# Crystals that contain magnesium: minimum direct gaps

The table lists the minimum direct gaps of 15 crystals that contain magnesium, calculated with G0W0@r2SCAN in VASP 6.6.1. Structures were not relaxed with the method used here but earlier, with r2SCAN. One column is not a calculated result: the mean atomic mass, which is fixed by the formula.

```
crystal             mean atomic mass (u)  minimum direct gap (eV)
Mg2Cd2TeS3 (R3m)                      62                    1.455
Cs2Mg2SbP (P4mm)                      78                    2.053
MgCd2Se3 (P3m1)                       81                    2.062
Rb2Mg2SbP (P4mm)                      62                    2.170
K2Mg2SbP (P4mm)                       47                    2.288
MgZn3Te4 (P3m1)                       91                    2.570
MgZn3Se4 (P3m1)                       67                    2.863
MgCd3S4 (I-42m)                       61                    2.982
MgTe (zinc blende)                    76                    4.015
Mg2SeS (I-42d)                        40                    4.817
MgO (CsCl type)                       20                    6.116
MgO (zinc blende)                     20                    6.122
MgO (R-3m)                            20                    6.785
MgO (rock salt)                       20                    7.636
CaMgC2O6 (R-3)                        18                    9.357
```

On the whole, the mean atomic mass is lower where the minimum direct gap is larger. MgZn3Te4 goes against this tendency. Its minimum direct gap is larger than that of Mg2Cd2TeS3 (2.570 eV against 1.455 eV), yet its mean atomic mass, 91 u, is higher than the 62 u of Mg2Cd2TeS3. For the 5 crystals that contain oxygen, the minimum direct gap averages 7.203 eV. The other crystals average 2.728 eV. For K2Mg2SbP 2.288 eV, Rb2Mg2SbP 2.170 eV, Cs2Mg2SbP 2.053 eV, where a single element moves down its group, the minimum direct gap falls every time.